## Calculated electron affinity, band gap and ionisation energy for films with (11-20) faces

None of the values in this table are measured. The electron affinity, band gap and ionisation energy of these 13 films with (11-20) faces come from LDA calculations carried out in CP2K. Before these calculations, the structures had been relaxed with r2SCAN, which is not the method used for the values here.

| crystal | crystal structure | film | electron affinity (eV) | band gap (eV) | ionisation energy (eV) |
|---|---|---|---|---|---|
| AlInO3(11-20) | R3m | 8.1 Å | 5.3 | 1.5 | 6.772 |
| ZnGeN2(11-20) | R3m | 6.4 Å | 5.1 | 0.7 | 5.868 |
| In3P2N(11-20) | P3m1 | 5.9 Å | 4.8 | 0.5 | 5.218 |
| Si3C(11-20) | P3m1 | 6.7 Å | 4.6 | 0.2 | 4.792 |
| LaSeF(11-20) | P6_3/mmc | 4.2 Å | 4.5 | 1.7 | 6.197 |
| Al3Ga2As5(11-20) | R3m | 8.0 Å | 4.2 | 1.1 | 5.271 |
| CdPbTeSe(11-20) | R3m | 8.5 Å | 4.1 | 0.9 | 5.052 |
| MgZn2Se3(11-20) | P3m1 | 8.1 Å | 3.9 | 2.0 | 5.906 |
| MgCdTe2(11-20) | P3m1 | 9.2 Å | 3.8 | 2.0 | 5.833 |
| Al2O3(11-20) | R3m | 4.5 Å | 3.7 | 2.8 | 6.554 |
| ZnS(11-20) | R3m | 7.6 Å | 3.7 | 2.5 | 6.187 |
| MgTe(11-20) | wurtzite | 11.4 Å | 3.6 | 2.5 | 6.125 |
| CaZrNi2Sb2(11-20) | R3m | 4.3 Å | 3.3 | 0.4 | 3.737 |

The band gap runs from 0.2 eV for Si3C(11-20) up to 2.8 eV for Al2O3(11-20). In most cases, going to a crystal with a higher ionisation energy also brings a larger band gap.

A counterexample is AlInO3(11-20), which has a higher ionisation energy than MgTe(11-20) (6.772 eV against 6.125 eV) and still a band gap that is smaller (1.5 eV against 2.5 eV). A similar ionisation energy does not mean a similar band gap. For ZnGeN2(11-20) the values are 5.868 eV and 0.7 eV, for MgZn2Se3(11-20) they are 5.906 eV and 2.0 eV. The 3 crystals that contain magnesium have a mean band gap of 2.2 eV. For the others the mean is 1.2 eV.